# Table of volume per atom, heat capacity at 300 K, effective electron mass and elastic constant C11 for crystals that contain fluorine

For 10 crystals that contain fluorine, I calculated the volume per atom, heat capacity at 300 K, effective electron mass and elastic constant C11 with PBEsol in VASP 6.6.1. The results are in the table below.

```
crystal           volume per atom (Å³)  isobaric heat capacity at 300 K (J/(K·mol of atoms))  electron mass (mₑ)  C11 (GPa)
BeF2 (P3_121)                   11.252                                                  17.1                0.66         43
NaHF2 (R-3m)                    11.916                                                  17.6                0.62         45
GaF3 (R-3c)                     11.716                                                  20.8                0.50         86
LiF (rock salt)                  8.018                                                  21.1                0.89        133
CdF2 (fluorite)                 13.093                                                  23.2                0.37        182
SrF2 (fluorite)                 15.987                                                  23.3                0.51        126
CaZnAsF (P4/nmm)                16.980                                                  23.8                0.23        149
SrClF (P4/nmm)                  19.299                                                  24.1                0.54         93
BaCuSF (P4/nmm)                 18.236                                                  24.4                0.49        122
SrAgTeF (P4/nmm)                21.849                                                  24.7                0.21         98
```

The heat capacity at 300 K and the volume per atom tend to rise together: crystals with a higher heat capacity at 300 K mostly show a larger volume per atom. For LiF and NaHF2 the tendency is reversed. The heat capacity at 300 K is 21.1 J/(K·mol of atoms) for LiF and 17.6 J/(K·mol of atoms) for NaHF2, while the volume per atom is 8.018 Å³ and 11.916 Å³, so that the volume per atom of LiF is smaller despite its higher heat capacity at 300 K.

I should add that these calculations say nothing about whether every one of these crystals can be made. Some are known only on paper.